Calculated minimum optical phonon frequency, lattice parameter a and density for crystals with the fluorite structure

Below are the minimum optical phonon frequency, lattice parameter a and density of 12 crystals with the fluorite structure. We calculated them with MACE-MPA-0, using MACE 0.3.16. Mean atomic mass comes from the chemical formula alone. No calculation was needed for it.

```
crystal  min. optical phonon at Γ (cm⁻¹)  a (Å)  mean atomic mass (u)  density (g/cm³)
ZrSe2                              130.4   6.59                    83             5.79
TiSi2                              217.7   5.84                    35             3.47
NiW2                                82.5   5.74                   142            14.96
NiMo2                              130.1   5.74                    84             8.82
CoGe2                              182.0   5.65                    68             7.50
LaH2                               835.8   5.62                    47             5.28
NiRu2                              126.0   5.62                    87             9.78
NiCu2                              160.9   5.53                    62             7.30
SmH2                               868.2   5.38                    51             6.49
TiF2                               215.3   5.20                    29             4.05
TiO2                               147.7   4.83                    27             4.70
VO2                                184.4   4.79                    28             5.00
```

SmH2 has the highest minimum optical phonon frequency in the table, at 868.2 cm⁻¹. NiW2 has the lowest minimum optical phonon frequency, at 82.5 cm⁻¹. Compare the minimum optical phonon frequency with the density. In most cases the crystal whose minimum optical phonon frequency is higher has the lower density. SmH2 is an exception. Its minimum optical phonon frequency is higher than that of TiO2 (868.2 cm⁻¹ against 147.7 cm⁻¹). Yet its density is higher: 6.49 g/cm³ against 4.70 g/cm³. Likewise, compare CoGe2 with ZrSe2. With 182.0 cm⁻¹, CoGe2 has the higher minimum optical phonon frequency, while ZrSe2 has 130.4 cm⁻¹. Still, the density of CoGe2 is higher: 7.50 g/cm³, whereas ZrSe2 has 5.79 g/cm³.